Computed values of maximum atomic spin moment and volume per atom for crystals that contain niobium

This table holds calculated maximum atomic spin moment and volume per atom for 8 crystals that contain niobium. I ran the calculations in the unnamed plane-wave code at the PBEsol level.

| crystal | max. spin moment of an atom (μB) | volume per atom (Å³) |
|---|---|---|
| NbFeO4 (Cmmm) | 3.64 | 10.9 |
| NbMnO4 (P2/c) | 3.08 | 10.6 |
| TaNb2VO8 (Cmm2) | 1.55 | 11.3 |
| Nb4VSe8 (P6_3/mmc) | 1.54 | 19.7 |
| HfTiNbVO8 (Cm) | 1.35 | 12.3 |
| Ti2NbVO8 (Immm) | 1.19 | 10.6 |
| Li4NbCu3O8 (C2/m) | 0.74 | 9.4 |
| NbRuO4 (I-4m2) | 0.16 | 11.7 |

No crystal here has a volume per atom above that of Nb4VSe8 (19.7 Å³) or below that of Li4NbCu3O8 (9.4 Å³). Knowing the volume per atom of a crystal in this table tells little about its maximum atomic spin moment. For the crystals that contain vanadium, 4 in all, the volume per atom averages 13.5 Å³, while the others average 10.7 Å³.